For 14 crystals of space group Pm, mean nearest-neighbour distance, maximum zone-centre phonon frequency without LO shift and formation energy were calculated with SevenNet-l3i5 using SevenNet 0.13.0. The results are given below. Mean atomic mass is listed for reference. It is determined by the formula and not by the calculations.

```
crystal      mean nearest-neighbour distance (Å)  max. phonon at Γ, no LO shift (cm⁻¹)  formation energy (eV/atom)  mean atomic mass (u)
SiGeSn2O8                                   1.92                                805.27                       −1.78                 38.84
BaCdSeO                                     2.46                                424.96                       −1.53                 86.18
ZrHf3Si2Ge2                                 2.62                                341.80                       −0.77                103.52
Zn2Cd2Se3S                                  2.48                                270.27                       −0.66                 78.07
NiPd3Ir2Si3                                 2.39                                403.15                       −0.62                 94.07
Ru4Si3Ge                                    2.45                                396.42                       −0.51                 70.15
Pd4SiGe3                                    2.50                                304.87                       −0.48                 83.96
HfTiNb3Ru5                                  2.69                                202.68                       −0.41                101.04
Al3As3N8                                    1.82                                940.24                       −0.31                 29.84
NdCoNi2B4                                   2.02                                660.47                       −0.26                 45.47
SiGeSnN4                                    1.85                                937.19                       −0.19                 39.35
AlGaSb2N4                                   1.98                                720.32                       −0.18                 49.53
Cu2Ir2W3Mo                                  2.69                                210.83                        0.03                144.88
Cu4AgIr                                     2.58                                236.26                        0.14                 92.38
```

A larger mean nearest-neighbour distance is mostly accompanied by a lower maximum zone-centre phonon frequency without LO shift. The tendency does not hold for ZrHf3Si2Ge2 compared with Zn2Cd2Se3S. Although the mean nearest-neighbour distance of ZrHf3Si2Ge2 is larger (2.62 Å against 2.48 Å), its maximum zone-centre phonon frequency without LO shift, 341.80 cm⁻¹, is higher than the 270.27 cm⁻¹ of Zn2Cd2Se3S.